Maximum gap near the Fermi level and outward shift of the neighbours in point defects in crystals that contain nitrogen

For 11 point defects in crystals that contain nitrogen, the maximum gap near the Fermi level and outward shift of the neighbours given below were calculated with LDA, using the unnamed code.

```
crystal          crystal structure                                                                              defect  max. gap near the Fermi level (eV)  mean outward shift of neighbours (Å)
Y2ScAlN4                      R-3m                                                 Al-on-Sc antisite, cell of 32 atoms                                 0.2                                −0.043
Sc3InN4                       Pmmm                                           N vacancy (site 2 of 3), cell of 31 atoms                                 0.3                                 0.026
Sc3AlN4                       Cmmm                                                        Al vacancy, cell of 31 atoms                                 0.3                                 0.186
Sc2InN3                      P-3m1  N vacancy (next to 6 Sc), +3% biaxial strain in the (0001) plane, cell of 23 atoms                                 0.4                                 0.078
Sc3Al3GaIn4BN12                 P3                                          In vacancy (site 3 of 4), cell of 23 atoms                                 0.8                                 0.013
HfSi2GeSn2N8                    Pm                                           N vacancy (site 1 of 8), cell of 27 atoms                                 0.9                                −0.165
Si3Ge3N8                      Imm2                                           N vacancy (site 2 of 4), cell of 27 atoms                                 1.4                                 0.005
Hf3Ti3N4O6                    Amm2                                          O vacancy (next to 4 Ti), cell of 47 atoms                                 1.5                                 0.102
Al2GaInN4                      I-4                                                        Ga vacancy, cell of 39 atoms                                 1.8                                 0.274
CaCN2                         R-3m                                                         C vacancy, cell of 51 atoms                                 2.1                                −0.594
Si5GeN8                        I-4                                          Si vacancy (site 1 of 2), cell of 55 atoms                                 3.2                                 0.133
```

The largest and smallest values of the outward shift of the neighbours are those of the Ga vacancy in Al2GaInN4 (0.274 Å) and the C vacancy in CaCN2 (−0.594 Å). The values show no systematic dependence of the maximum gap near the Fermi level on the outward shift of the neighbours.